Arsenic interstitials: maximum shift of a host atom and defect formation energy

Each row is one of 6 arsenic interstitials. The columns hold maximum shift of a host atom and defect formation energy. The values come from PET-OMAD-S calculations run in UPET.

\begin{tabular}{lrrrr}
\hline
crystal & crystal structure & defect & max. shift of a host atom (Å) & defect formation energy (eV) \\
\hline
Al2Ga2AsP3 & Pm & As interstitial, cell of 33 atoms & 0.975 & 3.39 \\
Ni2SbAs & P-6m2 & As interstitial, cell of 33 atoms & 2.139 & 2.57 \\
In3SbAs2 & I-4m2 & As interstitial, cell of 31 atoms & 0.982 & 2.04 \\
Ag3As & P6\_3/mmc & As interstitial, cell of 25 atoms & 0.670 & 1.52 \\
In2AsN & R3m & As interstitial, cell of 29 atoms & 1.221 & 1.40 \\
In3As2N & P3m1 & As interstitial, cell of 25 atoms & 1.165 & 0.89 \\
\hline
\end{tabular}

The defect formation energy ranges from 0.89 eV for the As interstitial in In3As2N to 3.39 eV for the As interstitial in Al2Ga2AsP3. Sorting by maximum shift of a host atom gives no clear order in defect formation energy. For the 3 crystals that contain indium, the defect formation energy averages 1.44 eV. For all others it averages 2.49 eV.

Each defect energy assumes exchange of atoms with the pure elements. No charged defects are considered.